Crystals that contain magnesium: mean nearest-neighbour distance, Fermi velocity and density

I calculated the mean nearest-neighbour distance, Fermi velocity and density of 10 crystals that contain magnesium with AM05. The program used was SIESTA. The results are collected in the table.

```
crystal  structure  mean nearest-neighbour distance (Å)  mean Fermi velocity (×10⁵ m/s)  density (g/cm³)
CaMg          R-3m                                 3.48                            4.85            1.675
MgIn        P4/mmm                                 3.16                           13.15            5.081
MgIn     CsCl type                                 3.11                           15.01            4.971
MgMn     CsCl type                                 2.77                            3.72            4.032
MgCu2Ge    Heusler                                 2.64                            7.41            6.595
LiMg3        Fm-3m                                 3.03                           10.38            1.551
MgGeAs2       P3m1                                 2.47                            2.48            3.946
LiMg     CsCl type                                 2.96                            9.02            1.295
MgSiAs2       P3m1                                 2.40                            2.58            3.424
MgGeP2        P3m1                                 2.36                            2.56            2.861
```

The Fermi velocity ranges from 2.48 ×10⁵ m/s for MgGeAs2 to 15.01 ×10⁵ m/s for MgIn (CsCl type). The mean nearest-neighbour distance and the Fermi velocity seem to rise together. There may be exceptions to this. The trend does not hold for CaMg and LiMg3. CaMg has a mean nearest-neighbour distance of 3.48 Å, while LiMg3 has 3.03 Å. However, CaMg has a Fermi velocity of 4.85 ×10⁵ m/s, which is lower than the 10.38 ×10⁵ m/s of LiMg3.